## Calculated work function, surface energy and density of states near the Fermi level of films that contain lithium

Using GPAW with PBE, we computed the work function, surface energy and density of states near the Fermi level of 16 films that contain lithium, and the table reports the results.

| crystal | crystal structure | film | work function (eV) | surface energy (J/m²) | DOS within 0.2 eV of the Fermi level (states/eV per atom) |
|---|---|---|---|---|---|
| LiC6(10-10) | P6/mmm | 3.7 Å | 6.0 | 3.679 | 0.190 |
| Li3Al2(0001) | R-3m | 14.1 Å | 4.2 | 1.895 | 0.471 |
| LiZrNbCu(010) | Pmm2 | 10.9 Å | 3.9 | 1.316 | 0.935 |
| Li2LuIn(110) | Heusler | 9.6 Å | 3.2 | 0.923 | 0.645 |
| LiAuSn(10-10) | P6_3/mmc | 16.4 Å | 4.6 | 0.895 | 0.308 |
| Li2ZnSi3(11-20) | P3m1 | 8.1 Å | 4.1 | 0.758 | 0.274 |
| LiMg2Ag(110) | Heusler | 4.7 Å | 3.5 | 0.743 | 0.584 |
| LiZn3(0001) | P6_3/mmc | 8.7 Å | 4.1 | 0.733 | 0.315 |
| LiZn(111) | Fd-3m | 14.2 Å | 2.9 | 0.691 | 0.339 |
| LiCd(111) | Fd-3m | 15.5 Å | 3.1 | 0.613 | 0.362 |
| LiAg(10-10) | R-3m | 6.8 Å | 3.3 | 0.612 | 0.339 |
| Li2Mg(100) | Cmcm | 12.2 Å | 3.4 | 0.603 | 0.621 |
| Li2PtSb(110) | F-43m | 9.0 Å | 4.0 | 0.589 | 0.291 |
| Li3Hg(110) | Fm-3m | 4.6 Å | 3.1 | 0.559 | 0.554 |
| Na2LiSn(10-10) | P6_3/mmc | 8.7 Å | 3.2 | 0.548 | 1.005 |
| Ca2LiMg(110) | Heusler | 8.4 Å | 2.9 | 0.511 | 0.990 |

Crystals with a higher surface energy tend to have a larger work function as well, although the trend is not strict. Li2LuIn(110) runs against this trend. Its surface energy is higher than that of Li2PtSb(110) (0.923 J/m² against 0.589 J/m²), yet its work function is smaller (3.2 eV against 4.0 eV).